**Computed net spin moments per atom for a set of crystals of three elements**

Using Quantum ESPRESSO 7.5 at the LDA level, the net spin moments per atom were computed for 9 crystals of three elements, and the table below reports them. Structural relaxation was carried out earlier with PBEsol, and the relaxed structures served as input for these calculations. No calculation is needed for the mean atomic mass, since it follows from the formula alone.

```
crystal,structure,net moment per atom (μB),mean atomic mass (u)
Cr2CoO4,spinel,0.42,32
FeCoP,P-62m,0.69,49
MgMn3C,Pm-3m,1.02,40
KMo2O4,spinel,0.23,42
TiFeO3,R3c,0.80,30
CsVF4,P-62m,0.33,43
CoCO3,R-3c,0.00,24
InCoNi,P3m1,0.32,77
ZnFe2Ni3,P4/mmm,0.00,59
```

In this table, mean atomic mass and net spin moment per atom show no clear relation to each other.